### The band gap and density of crystals that contain oxygen, calculated

Calculated values of band gap and density follow for 12 crystals that contain oxygen. Method: PBEsol. Program: the unnamed code. Mean atomic mass is taken from the formula rather than calculated.

| crystal | mean atomic mass (u) | band gap (eV) | density (g/cm³) |
|---|---|---|---|
| Hf2O (P6_3/mmc) | 124.3 | 0.00 | 13.6 |
| Ta2NO (Imma) | 98.0 | 0.00 | 15.2 |
| CoPtO2 (R-3m) | 71.5 | 0.00 | 11.8 |
| TaO2 (rutile) | 71.0 | 0.00 | 10.1 |
| Eu2O3 (P-3m1) | 70.4 | 1.48 | 8.3 |
| VPbO3 (cubic perovskite) | 61.2 | 0.00 | 8.9 |
| AlBiO3 (cubic perovskite) | 56.8 | 1.54 | 8.9 |
| SrO (WC type) | 51.8 | 2.81 | 5.2 |
| GaO (P-6m2) | 42.9 | 1.27 | 5.2 |
| Sr2NiMoO6 (Fm-3m) | 42.6 | 0.66 | 6.0 |
| SrMg3O4 (P4/mmm) | 28.1 | 2.18 | 4.0 |
| SiO2 (P4_12_12) | 20.0 | 5.57 | 2.2 |

Broadly, as the band gap rises here, the density falls. AlBiO3 goes against this. Its band gap is larger than that of Sr2NiMoO6 (1.54 eV against 0.66 eV), yet its density is higher (8.9 g/cm³ against 6.0 g/cm³).

As a rule, PBEsol underestimates band gaps relative to measurement.